**Crystals of space group R3: elastic constant C11 and minimum optical phonon frequency**

For 14 crystals of space group R3, elastic constant C11 and minimum optical phonon frequency were calculated with PET-OMat-S, using UPET 0.3.1. The results are collected below.

```
crystal     C11 (GPa)  min. optical phonon at Γ (cm⁻¹)
PtIr3Sn4       218.27                               44
SrFeSnAsO6     153.31                               65
Pd4Se3S5       108.48                               68
Mg2ZrSnS6      108.91                               71
Al4NiAg3       119.84                               75
Hf2FeAgO6      276.75                               82
Ti2MnSnO6      239.05                               87
CrCuSn2O6      279.87                               89
Ni3IrSi4       251.46                              110
Mn3SO6         264.38                              131
TiMn2SnO6      257.17                              138
InFe3O6        293.74                              138
TiFe2RuO6      282.49                              143
Sc2FeCoO6      294.72                              195
```

No crystal in the table exceeds the elastic constant C11 of Sc2FeCoO6, 294.72 GPa, and none falls below that of Pd4Se3S5, 108.48 GPa. A higher elastic constant C11 tends to come with a higher minimum optical phonon frequency. Compare PtIr3Sn4 and Mg2ZrSnS6. With 218.27 GPa, the elastic constant C11 of PtIr3Sn4 is higher than the 108.91 GPa of Mg2ZrSnS6, yet its minimum optical phonon frequency, 44 cm⁻¹, is lower than 71 cm⁻¹. The tendency likewise fails for Hf2FeAgO6 and Ni3IrSi4. With 276.75 GPa against 251.46 GPa, Hf2FeAgO6 has the higher elastic constant C11, while its minimum optical phonon frequency (82 cm⁻¹) is lower than that of Ni3IrSi4 (110 cm⁻¹). Splitting the table by whether the crystals contain oxygen gives a mean elastic constant C11 of 260.16 GPa for those 9 and 161.39 GPa for the others.

Some of these crystals exist only on paper. Calculations like these cannot tell whether each of them can be made.